Calculated distance to the site's neighbours, change in volume per atom and maximum gap near the Fermi level for point defects in crystals that contain tin

The data cover 10 point defects in crystals that contain tin. For each one the table gives the distance to the site's neighbours, change in volume per atom and maximum gap near the Fermi level. We calculated them with rev-vdW-DF2, using VASP.

| crystal | crystal structure | defect | mean distance to neighbours (Å) | change in volume (%) | max. gap near the Fermi level (eV) |
|---|---|---|---|---|---|
| PtSnS4 | P3m1 | Se-doped, cell of 24 atoms | 2.5127 | 1.13 | 0.60 |
| Cu2ZnSnS4 | I-4 | 25% I | 2.9083 | 14.62 | 0.58 |
| Sn4SeS3 | Imm2 | Ag-doped, cell of 24 atoms | 2.7868 | -2.63 | 0.52 |
| SnF4 | I4/mmm | 25% O, +0.8% biaxial strain in the (001) plane | 1.9786 | 2.31 | 1.50 |
| SnSeS | P3m1 | 12.5% Al | 2.5009 | -4.31 | 0.23 |
| Ge2Sn2Se3S | Pm | 16.7% As | 2.8436 | -1.44 | 0.23 |
| SnCl2 | Pnma | 12.5% Al | 2.7942 | 0.51 | 1.70 |
| Sn2H2S | C2/m | N-doped, cell of 30 atoms | 2.9298 | -3.74 | 0.33 |
| SnPbO2 | Imma | 12.5% Al | 1.8382 | -2.60 | 0.86 |
| ZrSnSeS3 | P3m1 | Br-doped, cell of 24 atoms | 2.8028 | -0.29 | 0.57 |

The table shows a trend. Where the change in volume per atom is larger, the maximum gap near the Fermi level is mostly larger. The trend does not hold for Cu2ZnSnS4 with 25% I and SnCl2 with 12.5% Al. Change in volume per atom: 14.62 % for Cu2ZnSnS4 with 25% I, 0.51 % for SnCl2 with 12.5% Al. Maximum gap near the Fermi level: 0.58 eV for Cu2ZnSnS4 with 25% I, 1.70 eV for SnCl2 with 12.5% Al. So Cu2ZnSnS4 with 25% I has the larger change in volume per atom, but its maximum gap near the Fermi level is smaller.